## Crystals of the NiAs type: elastic constant C12, mean nearest-neighbour distance and lattice parameter c

Calculations with MACE-MPA-0, performed in MACE, yield the elastic constant C12, mean nearest-neighbour distance and lattice parameter c of the 8 crystals of the NiAs type listed below. The column of mean atomic masses does not derive from the calculations. It follows from the composition given by the formula.

```
crystal  C12 (GPa)  mean nearest-neighbour distance (Å)   c (Å)  mean atomic mass (u)
PtPb          65.8                                2.835  5.5759                 201.1
PtSb         104.9                                2.792  5.5536                 158.4
AuSn          71.0                                2.868  5.6442                 157.8
NiTe          79.5                                2.677  5.3475                  93.1
NiPd         135.8                                2.632  8.4825                  82.6
NiSe         105.3                                2.509  5.2561                  68.8
TiCu         106.0                                2.490  4.7410                  55.7
NiS          113.8                                2.381  5.2991                  45.4
```

Of all crystals listed, NiPd has the highest elastic constant C12 (135.8 GPa) and PtPb the lowest (65.8 GPa). Crystals with a larger mean nearest-neighbour distance tend to have a lower elastic constant C12. A counterexample is provided by NiPd and TiCu. The mean nearest-neighbour distance is 2.632 Å for NiPd and 2.490 Å for TiCu, so that of NiPd is larger. The elastic constant C12 is 135.8 GPa for NiPd and 106.0 GPa for TiCu, so that of NiPd is higher. In the series NiS 113.8 GPa, NiSe 105.3 GPa, NiTe 79.5 GPa, a single element is replaced by the next one down its group, and the elastic constant C12 falls at each step.